### Table of Poisson's ratio, elastic constant C44, Young's modulus and maximum zone-centre phonon frequency without LO shift for crystals of three elements

The table lists Poisson's ratio, elastic constant C44, Young's modulus and maximum zone-centre phonon frequency without LO shift for 9 crystals of three elements, calculated at the PET-OMat-S level with UPET.

| crystal | structure | Poisson's ratio | C44 (GPa) | Young's modulus (GPa) | max. phonon at Γ, no LO shift (cm⁻¹) |
|---|---|---|---|---|---|
| SiSnC2 | I-42d | 0.197 | 159 | 292.6 | 781 |
| CrCoO3 | R3c | 0.251 | 141 | 290.6 | 626 |
| TiCr3N4 | Pm-3m | 0.299 | 82 | 304.2 | 524 |
| NbAl2Ru | I-4m2 | 0.381 | 58 | 124.3 | 348 |
| Mn6FePd | Pm-3 | 0.306 | 42 | 162.3 | 270 |
| Zr4Ir7Ge6 | Im-3m | 0.293 | 98 | 240.5 | 257 |
| PdRuGe | half-Heusler | 0.358 | 38 | 145.7 | 243 |
| NiPd2Sn | P4/mmm | 0.329 | 67 | 154.4 | 208 |
| Ge4SeS3 | Pm-3m | 0.252 | 19 | 83.2 | 141 |

The Young's modulus tends to follow the elastic constant C44: a higher elastic constant C44 usually comes with a higher Young's modulus. The tendency does not hold for CrCoO3 and TiCr3N4. With a higher elastic constant C44 (141 GPa against 82 GPa), CrCoO3 still has a lower Young's modulus (290.6 GPa against 304.2 GPa).

Averaged over the 3 crystals that contain palladium, the elastic constant C44 is 49 GPa, compared with 93 GPa for the rest. The elastic constant C44 of SiSnC2, 159 GPa, is the highest elastic constant C44 listed, while that of Ge4SeS3, 19 GPa, is the lowest elastic constant C44.